This table collects elastic constant C11, Young's modulus, elastic constant C13 and volume per atom for 12 crystals that contain arsenic, each calculated with LDA in VASP 6.6.1.

\begin{tabular}{lrrrrr}
\hline
crystal & structure & C11 (GPa) & Young's modulus (GPa) & C13 (GPa) & volume per atom (Å³) \\
\hline
Al3As2P & P3m1 & 145 & 109 & 42.39 & 21.68 \\
MoAs & I4\_1md & 336 & 246 & 158.71 & 15.69 \\
Ga3AsP2 & I-4m2 & 164 & 130 & 60.37 & 20.41 \\
AlBAs2 & R3m & 173 & 152 & 46.48 & 17.83 \\
GaInSbAs & P3m1 & 101 & 75 & 28.20 & 27.63 \\
Al2AsP & R3m & 149 & 112 & 43.76 & 21.29 \\
Al2SbAs & P-4m2 & 117 & 88 & 48.61 & 25.52 \\
CaBe2As2 & P-3m1 & 173 & 128 & 37.73 & 16.80 \\
Y4AsPS3 & P-6m2 & 126 & 88 & 36.28 & 23.53 \\
Ga3As2N & P3m1 & 138 & 107 & 51.23 & 18.25 \\
In5SbAs2P2 & I-4m2 & 104 & 72 & 47.91 & 27.54 \\
In3AsP2 & I-4m2 & 117 & 82 & 53.31 & 25.67 \\
\hline
\end{tabular}

MoAs and GaInSbAs mark the two ends of the range in elastic constant C11, with 336 GPa and 101 GPa. On the whole, Young's modulus follows elastic constant C11: where the elastic constant C11 is higher, the Young's modulus tends to be higher. The trend does not hold for CaBe2As2 and Ga3AsP2. Although the elastic constant C11 of CaBe2As2 is higher (173 GPa versus 164 GPa), its Young's modulus is lower (128 GPa versus 130 GPa). The mean elastic constant C11 is 107 GPa among the 3 crystals that contain indium and 169 GPa among the others.